# Table of elastic constant C11 and transverse speed of sound for crystals of three elements

These are calculated values, not measured ones: elastic constant C11 and transverse speed of sound for 9 crystals of three elements, computed with PET-OMat-S using UPET 0.3.1.

| crystal | structure | C11 (GPa) | transverse speed of sound (km/s) |
|---|---|---|---|
| TiAl10W | P312 | 187.2 | 4.2 |
| B6Sb5As | P3m1 | 220.2 | 3.8 |
| BaCrO3 | cubic perovskite | 174.7 | 3.2 |
| Ta2Co9W | R3m | 410.6 | 3.1 |
| Nb5WMo4 | P4/mmm | 336.0 | 2.4 |
| MgSnTe2 | R-3m | 71.4 | 2.1 |
| CdSn3Te4 | Pm-3m | 94.6 | 1.8 |
| BeCd2Te3 | P3m1 | 57.5 | 1.7 |
| Cd2AsCl | P3m1 | 55.5 | 1.3 |

There is a tendency for the elastic constant C11 to be higher where the transverse speed of sound is higher. TiAl10W and Ta2Co9W go against this: the transverse speed of sound of TiAl10W is higher (4.2 km/s against 3.1 km/s), yet its elastic constant C11 is lower (187.2 GPa against 410.6 GPa). BaCrO3 and Nb5WMo4 are another exception: BaCrO3 has the higher transverse speed of sound (3.2 km/s against 2.4 km/s), yet its elastic constant C11 is lower, at 174.7 GPa compared with 336.0 GPa for Nb5WMo4. The extremes of the elastic constant C11 are Ta2Co9W at 410.6 GPa and Cd2AsCl at 55.5 GPa. Of these crystals, 3 contain tungsten. Their mean elastic constant C11 is 311.3 GPa, while the others have a mean of 112.3 GPa.